### A table of density, elastic constant C11 and elastic constant C12 for crystals of 5 elements

Below are 11 crystals of 5 elements. For each one the table gives the density, elastic constant C11 and elastic constant C12, as calculated with Stillinger-Weber in LAMMPS.

```json
[
  {"crystal": "Zn2Hg6Te6SeS (R3m)", "density (g/cm³)": 7.557, "C11 (GPa)": 72, "C12 (GPa)": 36.87},
  {"crystal": "Cd6Hg2Te6SeS (R3m)", "density (g/cm³)": 6.354, "C11 (GPa)": 75, "C12 (GPa)": 31.57},
  {"crystal": "Cd3HgTe2SeS (P3m1)", "density (g/cm³)": 6.277, "C11 (GPa)": 77, "C12 (GPa)": 32.22},
  {"crystal": "Cd4Hg4Te3Se4S (R3m)", "density (g/cm³)": 6.925, "C11 (GPa)": 78, "C12 (GPa)": 34.87},
  {"crystal": "ZnCdHg2Te2S2 (P3m1)", "density (g/cm³)": 6.703, "C11 (GPa)": 82, "C12 (GPa)": 42.30},
  {"crystal": "Zn2Cd2Te2SeS (P3m1)", "density (g/cm³)": 5.486, "C11 (GPa)": 95, "C12 (GPa)": 38.53},
  {"crystal": "Zn2Hg2TeSe2S (P3m1)", "density (g/cm³)": 6.837, "C11 (GPa)": 102, "C12 (GPa)": 52.89},
  {"crystal": "Zn2Hg2TeSe2S (R3m)", "density (g/cm³)": 6.837, "C11 (GPa)": 103, "C12 (GPa)": 51.61},
  {"crystal": "Zn3Hg3TeSe3S2 (P31m)", "density (g/cm³)": 6.726, "C11 (GPa)": 104, "C12 (GPa)": 50.07},
  {"crystal": "Zn4Hg4Te3SeS4 (P3m1)", "density (g/cm³)": 6.609, "C11 (GPa)": 107, "C12 (GPa)": 53.55},
  {"crystal": "Zn3Cd3TeSe3S2 (P31m)", "density (g/cm³)": 5.303, "C11 (GPa)": 113, "C12 (GPa)": 43.23}
]
```

A higher elastic constant C12 mostly comes with a higher elastic constant C11 in this table, though not in every case. Exceptions exist. Take Zn2Hg2TeSe2S (P3m1): its elastic constant C12, 52.89 GPa, is higher than that of Zn3Cd3TeSe3S2, 43.23 GPa. Yet its elastic constant C11, 102 GPa, is lower than that of Zn3Cd3TeSe3S2, 113 GPa. A mean elastic constant C11 of 97 GPa applies to the 8 crystals that contain zinc, against 77 GPa for all other entries.